Below are elastic constant C44, elastic constant C13, bulk modulus and minimum optical phonon frequency of 11 crystals that contain aluminium. All values come from PET-MAD-S 1.6 calculations run in UPET 0.3.1.

```
crystal	C44 (GPa)	C13 (GPa)	bulk modulus (GPa)	min. optical phonon at Γ (cm⁻¹)
AlIn3SbAs3 (P3m1)	22.26	30.95	55	33.8
AlGa2Sb2P (P3m1)	29.62	28.91	56	47.1
Al2Ga3Sb3As2 (R3m)	31.28	27.44	58	38.8
Al2TeC (R3m)	33.82	32.16	74	117.7
AlP (wurtzite)	39.80	36.69	82	113.3
Al3Ga3Ag2 (P-4m2)	6.99	63.98	82	29.9
Al3CuIrMo3 (P3m1)	58.56	99.08	164	91.5
TiTa5Al2C4 (P3m1)	156.18	120.41	166	49.9
YAlGa2N4 (P-42m)	93.65	135.38	166	179.3
YAlN2 (P4/mmm)	146.36	87.52	175	-325.9
NbAl2WN4 (P3m1)	89.97	126.47	234	50.0
```

The bulk modulus ranges from 55 GPa for AlIn3SbAs3 to 234 GPa for NbAl2WN4. In most cases a higher elastic constant C13 comes with a higher bulk modulus. The comparison between AlIn3SbAs3 and Al2Ga3Sb3As2 breaks the pattern. The elastic constant C13 is 30.95 GPa for AlIn3SbAs3 and 27.44 GPa for Al2Ga3Sb3As2, but the bulk modulus of AlIn3SbAs3, 55 GPa, is lower than the 58 GPa found for Al2Ga3Sb3As2. Averaged over the 3 crystals that contain nitrogen, the bulk modulus is 192 GPa, against 92 GPa for the remaining ones.

Imaginary frequencies appear in the table as negative values, and their presence means the structure is not stable in this form.